Listed here are 8 crystals of two elements with their effective hole mass, minimum direct gap and effective electron mass, calculated at the LDA (VWN) level using FLEUR MaX-R8.1. The structures used here had previously been relaxed with rev-vdW-DF2. The mean atomic mass follows directly from the formula and does not depend on the calculations.

| crystal | structure | hole mass (mₑ) | mean atomic mass (u) | minimum direct gap (eV) | electron mass (mₑ) |
|---|---|---|---|---|---|
| WTe2 | P6_3/mmc | 0.5 | 146.3 | 1.0 | 0.42 |
| InCl | I4/mmm | 0.6 | 75.1 | 1.5 | 0.41 |
| MoS2 | P6_3/mmc | 0.8 | 53.4 | 1.7 | 0.60 |
| WS2 | P6_3/mmc | 0.7 | 82.7 | 1.8 | 0.52 |
| AlN | P6_3/mmc | 1.9 | 20.5 | 2.6 | 0.30 |
| HgCl | I4/mmm | 1.2 | 118.0 | 2.9 | 0.55 |
| BN | Fmm2 | 0.9 | 12.4 | 4.4 | 0.47 |
| BN | R3m | 0.9 | 12.4 | 4.5 | 0.50 |

- At 1.9 mₑ, the effective hole mass of AlN is the largest in the set. The smallest effective hole mass belongs to WTe2, with 0.5 mₑ.
- A larger effective hole mass usually goes together with a larger minimum direct gap in this table.
- AlN does not fit this tendency: its effective hole mass is larger than that of BN (R3m) (1.9 mₑ against 0.9 mₑ), yet its minimum direct gap is smaller (2.6 eV against 4.5 eV).
- The 3 crystals that contain nitrogen have a mean effective hole mass of 1.2 mₑ, and the others one of 0.8 mₑ.